# Films with (010) faces: mean nearest-neighbour distance and surface energy

Below are 17 films with (010) faces with their mean nearest-neighbour distance and surface energy. Each value was computed in MACE 0.3.16 at the MACE-MPA-0 level.

| crystal | crystal structure | film | mean nearest-neighbour distance (Å) | surface energy (J/m²) |
|---|---|---|---|---|
| TaNbCS(010) | Imm2 | 4.7 Å | 2.2625 | 1.702 |
| SrSnS3(010) | Pnma | 3.9 Å | 2.5146 | 0.165 |
| NiPdSiGe(010) | Pmc2_1 | 17.7 Å | 2.3756 | 1.401 |
| Hf2TiCN2(010) | Imm2 | 11.3 Å | 2.1794 | 1.563 |
| AlGa2As3(010) | Imm2 | 12.2 Å | 2.4646 | 0.551 |
| VWSi4(010) | Cmmm | 3.9 Å | 2.4631 | 2.126 |
| Al3As2P(010) | Imm2 | 12.0 Å | 2.3936 | 0.630 |
| NbPt2(010) | Immm | 8.0 Å | 2.7697 | 2.635 |
| ZrHf2TiN4(010) | C2/m | 6.3 Å | 2.0988 | 2.435 |
| TiTa2NbO8(010) | Imm2 | 6.9 Å | 1.9294 | 0.678 |
| TiSi(010) | Cmmm | 12.3 Å | 2.6098 | 1.224 |
| Ni2Pt(010) | P2_1/m | 6.7 Å | 2.4651 | 2.178 |
| Ba2SiGe(010) | Amm2 | 7.5 Å | 2.9801 | 0.668 |
| MgZn3O4(010) | Cm | 6.6 Å | 1.9342 | 1.024 |
| Ta2AsP(010) | Imm2 | 8.5 Å | 2.5188 | 2.224 |
| HfTiSi2(010) | P2_1/m | 9.3 Å | 2.4903 | 1.862 |
| Ga3InSbAs3(010) | Cm | 6.3 Å | 2.5126 | 0.458 |

The mean nearest-neighbour distance spans from 1.9294 Å for TiTa2NbO8(010) to 2.9801 Å for Ba2SiGe(010). No clear trend links the surface energy to the mean nearest-neighbour distance here. The mean nearest-neighbour distance hardly separates Ta2AsP(010) (2.5188 Å) from Ga3InSbAs3(010) (2.5126 Å). The surface energy does, at 2.224 J/m² and 0.458 J/m².